The following table gives calculated density, mean nearest-neighbour distance and minimum direct gap for 9 crystals of four elements. The calculations used PBEsol+U and were carried out in Quantum ESPRESSO 7.5. Do not count the mean atomic mass among the computed results. It is fixed by the formula.

| crystal | structure | mean atomic mass (u) | density (g/cm³) | mean nearest-neighbour distance (Å) | minimum direct gap (eV) |
|---|---|---|---|---|---|
| MgZnSeS | P3m1 | 50.2 | 3.7 | 2.4193 | 1.67 |
| Zn2BeSeS2 | P3m1 | 47.1 | 4.2 | 2.2341 | 2.02 |
| Al3CuAs2Se2 | P-4m2 | 56.5 | 4.2 | 2.4315 | 1.24 |
| AlCdSbSe | R3m | 85.0 | 5.0 | 2.5451 | 0.40 |
| Al3AuAs2Se2 | P-4m2 | 73.2 | 5.2 | 2.4598 | 0.43 |
| LaTi2TaO8 | I-4m2 | 45.3 | 5.7 | 1.8884 | 2.83 |
| AlIn2Cu3O6 | P-3m1 | 45.3 | 6.1 | 1.9109 | 1.67 |
| GaIn2Cu3O6 | P-3m1 | 48.8 | 6.4 | 1.9151 | 1.49 |
| LaTaGe2O8 | I-4m2 | 49.4 | 6.5 | 1.8436 | 3.11 |

Of the crystals listed, AlCdSbSe has the largest mean nearest-neighbour distance (2.5451 Å) and LaTaGe2O8 has the smallest mean nearest-neighbour distance (1.8436 Å). The table shows an inverse tendency between minimum direct gap and mean nearest-neighbour distance. A larger minimum direct gap mostly comes with a smaller mean nearest-neighbour distance. When MgZnSeS and GaIn2Cu3O6 are compared, the tendency is reversed: MgZnSeS has the larger minimum direct gap, 1.67 eV against 1.49 eV, yet its mean nearest-neighbour distance is larger, 2.4193 Å against 1.9151 Å.